Calculations with PET-OMAD-S in UPET yielded the Poisson's ratio, Debye temperature and minimum optical phonon frequency of 12 crystals that contain nitrogen, which are listed below.

```
crystal	structure	Poisson's ratio	elastic Debye temperature (K)	min. optical phonon at Γ (cm⁻¹)
Sc3GaIn2N6	C2/m	0.27	596	57.4
ScGaN2	P3m1	0.33	509	142.6
TaNbN	P3m1	0.34	384	102.5
HfTiN2	Pmmn	0.26	586	131.1
ZrNb7N8	C2/m	0.29	617	63.8
Al2B3P4N	Cm	0.38	439	44.9
HfNbV2N4	P-6m2	0.27	639	97.8
Sc2AlN3	Cmc2_1	0.31	647	216.0
Ga2In4As3N3	P3m1	0.36	251	23.5
GaIn4N5	Imm2	0.32	394	75.1
ZrTi2VN2	Amm2	0.24	666	135.5
GaBN2	R3m	0.26	822	260.7
```

The data indicate an inverse tendency: where the Debye temperature is higher, the Poisson's ratio is mostly lower. One departure from the trend involves Sc2AlN3 and HfTiN2: Sc2AlN3 has the higher Debye temperature of the two (647 K versus 586 K) but the higher Poisson's ratio (0.31 versus 0.26). Another departure concerns Al2B3P4N, whose Debye temperature of 439 K exceeds the 384 K of TaNbN, while its Poisson's ratio of 0.38 is higher than the 0.34 obtained for TaNbN. The highest Poisson's ratio in the table is that of Al2B3P4N, at 0.38, whereas ZrTi2VN2, at 0.24, has the lowest.